The table below lists the shear modulus and mean nearest-neighbour distance of 6 crystals of space group Pmmm, all calculated with SevenNet-0 in SevenNet 0.13.0.

```
crystal      shear modulus (GPa)  mean nearest-neighbour distance (Å)
Mn2ZnAl4Ni                    42                                2.604
TiIrRu2O8                     63                                1.984
Fe3Co3Pb2C2                   47                                2.116
SnSiO4                       109                                1.888
ZrHf2SnO8                     86                                2.094
FeCoNiRe                      75                                2.539
```

A smaller mean nearest-neighbour distance is usually found in the crystals with a higher shear modulus, although not in every case. An example that breaks the trend is ZrHf2SnO8, which has a higher shear modulus than TiIrRu2O8 (86 GPa and 63 GPa) but a mean nearest-neighbour distance that is larger (2.094 Å and 1.984 Å). In the mean nearest-neighbour distance column the two ends are Mn2ZnAl4Ni and SnSiO4: Mn2ZnAl4Ni has the largest mean nearest-neighbour distance with 2.604 Å, and SnSiO4 the smallest mean nearest-neighbour distance with 1.888 Å.